We compute the volume per atom and density of states near the Fermi level of 9 crystals that contain nickel with LAK, using VASP, and collect the results in the table.

```
crystal     structure  volume per atom (Å³)  DOS within 0.2 eV of the Fermi level (states/eV per atom)
LaGa2Ni          Cmmm                  20.7                                                      0.626
NiSb        NiAs type                  18.1                                                      0.462
NiSn        CsCl type                  16.7                                                      0.528
NiPdGe2        Pmn2_1                  15.6                                                      0.290
YNi2Si2        I4/mmm                  15.2                                                      0.630
Ni2Pd2SiGe       P4mm                  13.7                                                      0.161
Ni2CuSn       Heusler                  13.7                                                      0.557
NiSi2        fluorite                  13.3                                                      0.271
VAlNi2        Heusler                  12.3                                                      0.822
```

The density of states near the Fermi level does not follow the volume per atom in any clear way here. The 3 crystals that contain silicon have a mean density of states near the Fermi level of 0.354 states/eV per atom, the others one of 0.547 states/eV per atom.